## Calculated maximum shift of a host atom and defect formation energy for point defects in crystals that contain sulfur

The table lists 12 point defects in crystals that contain sulfur. For each one it gives the maximum shift of a host atom and defect formation energy. All values were calculated with PET-MAD-S 1.6 in UPET.

```
crystal     crystal structure                                            defect  max. shift of a host atom (Å)  defect formation energy (eV)
Hg5Te2S3                  R3m        Hg vacancy (site 5 of 5), cell of 29 atoms                          0.407                           1.1
CuAsS                    Pnma               Cu-on-As antisite, cell of 24 atoms                          0.227                           0.7
Hg4TeS3                 P-43m                       S vacancy, cell of 31 atoms                          0.741                           1.0
Mg3CdTeS3                P3m1                      Te vacancy, cell of 31 atoms                          1.010                           3.3
ZrHfGe2S2                P4mm                S-on-Ge antisite, cell of 24 atoms                          0.059                          -0.1
CdHgSeS                  Pmm2                       S vacancy, cell of 31 atoms                          0.845                           2.0
Zn2SeS                    R3m  Se-on-S antisite (site 2 of 2), cell of 32 atoms                          0.092                           0.3
Al3S4                   Fd-3m        Al vacancy (6-fold site), cell of 55 atoms                          0.128                          -3.1
NbS2                        –               Nb vacancy, sheet, cell of 35 atoms                          0.315                           4.3
Mg5TeS4                  R-3m        Mg vacancy (site 2 of 3), cell of 29 atoms                          0.361                           3.2
Al2S3                    R-3c                  H interstitial, cell of 41 atoms                          0.183                           1.1
Zn2Cd2SeS3               P3m1                 Xe interstitial, cell of 33 atoms                          1.597                           5.3
```

The defect formation energy is highest for the Xe interstitial in Zn2Cd2SeS3 (5.3 eV) and lowest for the Al vacancy in Al3S4 (-3.1 eV). As a rule, a larger maximum shift of a host atom comes with a higher defect formation energy. There may be exceptions. Not all crystals follow it. The S vacancy in Hg4TeS3 has a larger maximum shift of a host atom than the Nb vacancy in NbS2, 0.741 Å versus 0.315 Å. Its defect formation energy, however, is lower: 1.0 eV versus 4.3 eV. The mean defect formation energy is 3.5 eV for the 3 crystals that contain cadmium. It is 0.9 eV for the remaining crystals. The defects are neutral. Their energies are for atoms exchanged with the pure elements.